Below are volume per atom, density of states near the Fermi level and formation energy of 6 crystals of four elements, calculated with LDA using VASP. Only the mean atomic mass is not calculated. It is fixed by the formula.

| crystal | structure | volume per atom (Å³) | mean atomic mass (u) | DOS within 0.2 eV of the Fermi level (states/eV per atom) | formation energy (eV/atom) |
|---|---|---|---|---|---|
| VCo2MoP4 | P-6m2 | 12.37 | 48.58 | 0.4 | −0.7925 |
| HfCrW2N2 | P4mm | 11.45 | 104.36 | 0.4 | −0.8982 |
| Li2InFeO4 | I-4m2 | 9.30 | 31.07 | 0.6 | −1.8810 |
| Ta2NbCN2 | Amm2 | 11.31 | 82.47 | 0.2 | −1.1513 |
| Al4Ni2CuAg | P4/mmm | 12.65 | 49.59 | 0.2 | −0.3953 |
| TaWMo3P5 | P3m1 | 14.26 | 80.75 | 0.4 | −0.7633 |

Of all entries, Al4Ni2CuAg has the highest formation energy (−0.3953 eV/atom) and Li2InFeO4 the lowest (−1.8810 eV/atom). Crystals with a larger volume per atom mostly have a higher formation energy as well. TaWMo3P5 and Al4Ni2CuAg go against this: TaWMo3P5 has the larger volume per atom of the two (14.26 Å³ against 12.65 Å³), yet its formation energy is lower, −0.7633 eV/atom against −0.3953 eV/atom.

Calculations of this kind do not show whether all of these crystals can be made, and some exist only on paper.